Table of formation energy and transverse speed of sound: crystals of space group Amm2

Below are formation energy and transverse speed of sound for 8 crystals of space group Amm2. The values come from MACE-MPA-0 calculations run in MACE.

```
crystal        formation energy (eV/atom)  transverse speed of sound (km/s)
Ti4Cr4CN7                         -1.0027                               3.8
Zr3Ru2MoSi3                       -0.8738                               3.5
ZrHfCo4Si2Ge2                     -0.6179                               3.1
Al3NiCuRh                         -0.5125                               3.0
YbScSi2                           -0.6288                               3.0
Zr2ZnNi2Ge                        -0.4707                               2.8
Mn2Fe3Ni3Pt4                      -0.1549                               2.6
ZnCoCu4Pb2Se8                     -0.2587                               1.4
```

Crystals with a higher transverse speed of sound mostly have a lower formation energy. Against the trend, ZrHfCo4Si2Ge2 has a higher transverse speed of sound than YbScSi2, 3.1 km/s against 3.0 km/s, and a formation energy that is higher, -0.6179 eV/atom against -0.6288 eV/atom.